Listed below are 11 films that contain sulfur, each with its band gap and electron affinity, all calculated with RPBE as implemented in SIESTA. These calculations start from structures that had already been relaxed with PBEsol.

| crystal | crystal structure | film | band gap (eV) | electron affinity (eV) |
|---|---|---|---|---|
| PbSO3(010) | P2_1/m | 5.3 Å | 3.376 | 2.5 |
| MgZn3S4(11-20) | P3m1 | 9.6 Å | 3.264 | 2.9 |
| MgS(10-10) | P6_3mc | 10.4 Å | 2.664 | 3.2 |
| MgCd3Se3S(11-20) | R3m | 4.2 Å | 2.570 | 3.3 |
| ZnHgSeS(11-20) | P3m1 | 4.0 Å | 2.350 | 3.3 |
| AgPS3(010) | C2/m | 6.7 Å | 1.913 | 3.5 |
| Sr4Se3S(10-10) | R-3m | 6.3 Å | 1.385 | 2.4 |
| Cd3Se2S(11-20) | P-3m1 | 7.9 Å | 0.791 | 4.4 |
| HfSnS4(100) | P2_1 | 18.6 Å | 0.642 | 5.7 |
| ReMoTe2S2(110) | Imm2 | 10.0 Å | 0.199 | 4.3 |
| Mg5TeS4(11-20) | R-3m | 5.7 Å | 0.195 | 3.8 |

Crystals with a larger band gap tend, on the whole, to have a smaller electron affinity. MgS(10-10) departs from this trend. Its band gap is larger than that of Sr4Se3S(10-10) (2.664 eV against 1.385 eV), yet its electron affinity is larger (3.2 eV against 2.4 eV). The electron affinity is largest for HfSnS4(100), at 5.7 eV, and smallest for Sr4Se3S(10-10), at 2.4 eV.